The work function, surface energy and density of states near the Fermi level of 11 films with (11-20) faces that contain nitrogen follow. They were calculated with VASP 6.6.1, using PBEsol.

```
crystal,crystal structure,film,work function (eV),surface energy (J/m²),DOS within 0.2 eV of the Fermi level (states/eV per atom)
AlWN2(11-20),P3m1,4.5 Å,3.478,1.776,0.2
HfTaCN(11-20),R3m,9.5 Å,3.521,3.184,0.3
NbVN2(11-20),P-6m2,7.1 Å,4.005,3.132,0.4
ZrNbN2(11-20),P-6m2,9.1 Å,3.842,2.677,0.6
Zr3HfN4(11-20),P-6m2,7.9 Å,3.826,2.822,0.6
HfMoN2(11-20),P-6m2,10.8 Å,3.208,1.648,0.6
TaMoCN(11-20),P-6m2,4.4 Å,4.093,3.042,0.7
TiN(11-20),WC type,10.1 Å,3.816,2.550,0.7
TaNbCN(11-20),P3m1,7.4 Å,4.263,3.074,0.7
Ta2W2CN3(11-20),P3m1,4.4 Å,4.314,3.247,0.7
NbMoN2(11-20),P-6m2,4.3 Å,3.898,2.688,0.7
```

In most cases a larger work function goes with a higher surface energy. This is a tendency, not a law. Compare NbMoN2(11-20) and HfTaCN(11-20). The work function of NbMoN2(11-20) is larger: 3.898 eV against 3.521 eV. But its surface energy is lower: 2.688 J/m² against 3.184 J/m². The surface energy ranges from 1.648 J/m² for HfMoN2(11-20) to 3.247 J/m² for Ta2W2CN3(11-20). Compare AlWN2(11-20) and HfTaCN(11-20). Work function: 3.478 eV and 3.521 eV. Surface energy: 1.776 J/m² and 3.184 J/m². Similar work function, different surface energy. For the 4 crystals that contain tantalum, the surface energy averages 3.137 J/m². The remaining crystals average 2.470 J/m².